**Table of band gap and surface energy for films with (010) faces**

Below are 7 films with (010) faces with their band gap and surface energy. Every value comes from a PBEsol calculation in VASP 6.6.1.

```json
[
  {"crystal": "Fe3CoNiPd(010)", "crystal structure": "Cm", "film": "7.2 Å", "band gap (eV)": 0.00, "surface energy (J/m²)": 2.52},
  {"crystal": "Al2In3As4N(010)", "crystal structure": "R3m", "film": "4.0 Å", "band gap (eV)": 1.63, "surface energy (J/m²)": 0.45},
  {"crystal": "TiNbGe2(010)", "crystal structure": "Cmmm", "film": "7.0 Å", "band gap (eV)": 0.00, "surface energy (J/m²)": 1.31},
  {"crystal": "Si2CSO(010)", "crystal structure": "Cc", "film": "12.3 Å", "band gap (eV)": 1.99, "surface energy (J/m²)": 1.09},
  {"crystal": "Ga4InAs2P3(010)", "crystal structure": "Cm", "film": "7.9 Å", "band gap (eV)": 1.05, "surface energy (J/m²)": 0.71},
  {"crystal": "GdYGe2(010)", "crystal structure": "Amm2", "film": "4.3 Å", "band gap (eV)": 0.00, "surface energy (J/m²)": 1.79},
  {"crystal": "MgZn2CdS4(010)", "crystal structure": "Cm", "film": "7.8 Å", "band gap (eV)": 2.52, "surface energy (J/m²)": 0.45}
]
```

As a rule, though not without exceptions, a larger band gap goes with a lower surface energy in this table. The tendency does not hold for Si2CSO(010) and Al2In3As4N(010). The band gap of Si2CSO(010) is larger (1.99 eV against 1.63 eV), but its surface energy is higher (1.09 J/m² against 0.45 J/m²).